We ran PBEsol calculations in VASP for 8 point defects in crystals that contain gallium. The table shows the resulting change in volume per atom and maximum gap near the Fermi level.

```
crystal	crystal structure	defect	change in volume (%)	max. gap near the Fermi level (eV)
AlGaInP3	Imm2	Ge-doped, cell of 30 atoms	0.9	1.1
Al2GaIn3N6	Cm	Ge-doped, cell of 36 atoms	1.0	0.7
GaB4P5	Cm	Zn-doped, cell of 30 atoms	3.3	0.4
GaN	Cmc2_1	25% C, −1.5% biaxial strain in the (11-20) plane	0.8	1.8
AlGa3In2N6	P3m1	8.33% Cd	1.4	0.7
GaP	I-4m2	25% Zn, +1.5% biaxial strain in the (001) plane	-1.0	1.2
GaInO3	R32	Ge-doped, cell of 40 atoms	0.9	1.4
LiGaO2	R-3m	N-doped, cell of 28 atoms	0.9	2.9
```

As a rule, a larger maximum gap near the Fermi level comes with a smaller change in volume per atom. There may be exceptions. Compare N-doped LiGaO2 (maximum gap near the Fermi level 2.9 eV, change in volume per atom 0.9 %) with GaP with 25% Zn (maximum gap near the Fermi level 1.2 eV, change in volume per atom −1.0 %). N-doped LiGaO2 has the larger maximum gap near the Fermi level, yet the larger change in volume per atom. GaP with 25% Zn has the smallest change in volume per atom of all entries. Zn-doped GaB4P5 has the largest change in volume per atom.